**Hafnium-doped crystals: substitution energy and distance to the site's neighbours**

These are calculated values, not measured ones: substitution energy and distance to the site's neighbours for 7 hafnium-doped crystals, computed with PBEsol using GPAW.

\begin{tabular}{lrrrr}
\hline
crystal & crystal structure & defect & substitution energy (eV) & mean distance to neighbours (Å) \\
\hline
YNbB4 & Pmmm & Hf-doped, cell of 24 atoms & -0.63 & 2.53 \\
CdAs2 & I4\_122 & Hf-doped, cell of 24 atoms & 0.62 & 2.63 \\
ZnCu & R-3m & Hf-doped, +1.5\% biaxial strain in the (111) plane, cell of 32 atoms & 0.65 & 2.65 \\
TiAlCu2 & Heusler & Hf-doped, cell of 32 atoms & -0.02 & 2.65 \\
TaSiAs & P4/nmm & Hf-doped, cell of 24 atoms & -0.64 & 2.71 \\
ZrTi3Si8 & Cm & Hf-doped, cell of 24 atoms & 0.12 & 2.72 \\
ZrV2 & cubic Laves & Hf-doped, cell of 24 atoms & -0.04 & 3.03 \\
\hline
\end{tabular}

In this table the distance to the site's neighbours and the substitution energy show no clear relation. Hf-doped TaSiAs and Hf-doped ZrTi3Si8 have nearly the same distance to the site's neighbours (2.71 Å and 2.72 Å), but clearly different substitution energies: −0.64 eV and 0.12 eV. Hf-doped ZrV2 has the largest distance to the site's neighbours in the table at 3.03 Å, and Hf-doped YNbB4 the smallest distance to the site's neighbours at 2.53 Å.

All defects here are neutral. Their energies refer to atoms exchanged with the pure elements.